We calculate the Young's modulus, isotopically pure lattice thermal conductivity at 300 K and elastic constant C11 of 11 crystals that contain aluminium with PBEsol, using GPAW 26.7.0, and collect the values in the table below.

| crystal | Young's modulus (GPa) | lattice thermal conductivity at 300 K, single isotopes (W/(m K)) | C11 (GPa) |
|---|---|---|---|
| MgAl2Se4 (I-42m) | 46.6 | 10 | 59.4 |
| HgAl2Se4 (I-4) | 50.9 | 2 | 53.2 |
| AlInAs2 (P-4m2) | 83.3 | 20 | 115.3 |
| AlInAsP (P3m1) | 87.2 | 31 | 117.1 |
| AlInP2 (R3m) | 97.9 | 36 | 134.4 |
| GaAlAs2 (R3m) | 102.0 | 35 | 133.2 |
| Al2AsP (P3m1) | 104.3 | 46 | 139.4 |
| Al2BAs3 (P3m1) | 118.1 | 29 | 142.0 |
| AlGaBAs3 (P3m1) | 123.0 | 24 | 144.9 |
| InAlN2 (P3m1) | 189.0 | 90 | 261.9 |
| AlBAsN (R3m) | 251.7 | 141 | 337.2 |

The Young's modulus is highest for AlBAsN, at 251.7 GPa, and lowest for MgAl2Se4, at 46.6 GPa. Where the elastic constant C11 is higher, the Young's modulus is mostly higher too. Compared with HgAl2Se4, MgAl2Se4 has a higher elastic constant C11, 59.4 GPa against 53.2 GPa, but a Young's modulus that is lower, 46.6 GPa against 50.9 GPa.